For 10 crystals that contain titanium the table gives density and elastic constant C13, each value calculated at the PBEsol level with the unnamed plane-wave code.

| crystal | structure | density (g/cm³) | C13 (GPa) |
|---|---|---|---|
| ScTi2N | P6_3/mmc | 4.393 | 55.5 |
| Ti5Ru3 | P4/mmm | 7.718 | 115.5 |
| Ti2TaAl5 | P4/mmm | 5.423 | 70.6 |
| TiCu | P3m1 | 6.549 | 131.0 |
| HfTiPb2O6 | P4/mmm | 9.373 | 106.6 |
| TiCu2Ag | I-4m2 | 8.461 | 136.8 |
| HfTi2N3 | I4/mmm | 8.633 | 114.2 |
| HfTi2CN2 | I4mm | 8.421 | 113.8 |
| RbTi2PC | P4mm | 3.298 | 16.1 |
| Li2TiWO6 | P4/m | 5.397 | 63.2 |

There is a tendency here: where the elastic constant C13 is higher, the density is usually higher too. The tendency does not hold for every pair. TiCu has the higher elastic constant C13 (131.0 GPa against 106.6 GPa for HfTiPb2O6), yet its density of 6.549 g/cm³ is lower than that of HfTiPb2O6, at 9.373 g/cm³. Of all the crystals here, the density is highest for HfTiPb2O6 (9.373 g/cm³) and lowest for RbTi2PC (3.298 g/cm³).